The band gap, surface energy and ionisation energy shown for these 14 films that contain strontium come from PBEsol calculations run in SIESTA.

| crystal | crystal structure | film | band gap (eV) | surface energy (J/m²) | ionisation energy (eV) |
|---|---|---|---|---|---|
| BaSrH4(101) | P4/mmm | 3.5 Å | 2.673 | 0.4 | 3.961 |
| BaSrO4(100) | Pmn2_1 | 10.1 Å | 2.524 | 0.5 | 3.022 |
| SrSnS3(010) | Pnma | 5.8 Å | 1.609 | 0.6 | 6.034 |
| SrMg2Bi2(11-20) | P-3m1 | 9.6 Å | 0.833 | 0.6 | 3.851 |
| SrZn2Sb2(10-11) | P-3m1 | 6.9 Å | 0.628 | 0.7 | 4.243 |
| Sr2Si(010) | Pnma | 10.3 Å | 0.500 | 0.8 | 1.906 |
| SrCuSb(11-20) | P6_3/mmc | 8.9 Å | 0.929 | 1.0 | 3.529 |
| SrF2(311) | fluorite | 5.3 Å | 5.265 | 1.1 | 5.783 |
| SrCaTi2O6(100) | I-42m | 10.8 Å | 2.616 | 1.1 | 6.177 |
| SrNiO2(001) | Cmcm | 7.4 Å | 0.163 | 1.1 | 3.042 |
| SrLi4P2(10-10) | R-3m | 6.1 Å | 0.280 | 1.1 | 2.654 |
| BaSrZr2O6(100) | I-42m | 5.8 Å | 4.173 | 1.2 | 4.675 |
| SrHfO3(100) | I4/mcm | 5.7 Å | 3.923 | 1.3 | 4.971 |
| SrMgO2(001) | Pnma | 10.8 Å | 3.002 | 1.4 | 5.294 |

The ionisation energy ranges from 1.906 eV for Sr2Si(010) to 6.177 eV for SrCaTi2O6(100). In most cases, a crystal with a higher ionisation energy also has a larger band gap. Compared with BaSrZr2O6(100), SrSnS3(010) has the higher ionisation energy (6.034 eV against 4.675 eV) and still the smaller band gap (1.609 eV against 4.173 eV). A near match in ionisation energy (3.022 eV for BaSrO4(100), 3.042 eV for SrNiO2(001)) comes with a clear gap in band gap (2.524 eV against 0.163 eV).